### Calculated band gap and surface energy across films that contain tellurium

This table covers 6 films that contain tellurium. Its columns show the band gap and surface energy. Each value is the result of a calculation with PBEsol, done in VASP.

| crystal | crystal structure | film | band gap (eV) | surface energy (J/m²) |
|---|---|---|---|---|
| GeSn4Te2S3(010) | R3m | 6.2 Å | 0.42 | 0.397 |
| In2Te(010) | C2/m | 10.9 Å | 0.00 | 0.346 |
| InTe(010) | C2/m | 8.8 Å | 0.51 | 0.276 |
| CdTe(110) | zinc blende | 20.6 Å | 1.03 | 0.276 |
| Ge3Sn2Te3Se2(010) | Cm | 8.3 Å | 0.51 | 0.255 |
| ZnHg3Te2Se2(010) | Cm | 8.7 Å | 0.76 | 0.180 |

The band gap and the surface energy tend to move in opposite directions. Where the band gap is larger, the surface energy is usually lower. Not every crystal fits. CdTe(110) has a larger band gap than Ge3Sn2Te3Se2(010), 1.03 eV against 0.51 eV. Yet its surface energy is higher, 0.276 J/m² against 0.255 J/m².